Minimum direct gaps across crystals of space group R3m

These are calculated values, not measured ones: minimum direct gaps for 9 crystals of space group R3m, computed with r2SCAN using GPAW. All geometries come from an earlier relaxation with PBEsol. Unlike the other columns, the mean atomic mass comes from the formula, not from the calculations.

| crystal | mean atomic mass (u) | minimum direct gap (eV) |
|---|---|---|
| ZnCdTe2 | 108.25 | 1.3 |
| GaBP2 | 35.62 | 1.5 |
| ZrSiC2 | 35.83 | 1.3 |
| SiGeSn2 | 84.53 | 0.2 |
| TiSiC2 | 24.99 | 1.7 |
| Cu3TeS3Cl | 56.23 | 1.0 |
| HfSiC2 | 57.65 | 1.6 |
| HgZnTe2 | 130.29 | 0.5 |
| GeSiC2 | 31.18 | 3.1 |

The extremes of the minimum direct gap are GeSiC2 at 3.1 eV and SiGeSn2 at 0.2 eV. The minimum direct gap and the mean atomic mass tend to move in opposite directions in this table. HfSiC2 and ZrSiC2 go against this: the minimum direct gap of HfSiC2 is larger (1.6 eV against 1.3 eV), yet its mean atomic mass is higher (57.65 u against 35.83 u). The 4 crystals that contain carbon have a mean minimum direct gap of 1.9 eV, against 0.9 eV for the rest. Replacing one element by the next one down its group changes the minimum direct gap without a consistent direction: TiSiC2 1.7 eV, ZrSiC2 1.3 eV, HfSiC2 1.6 eV.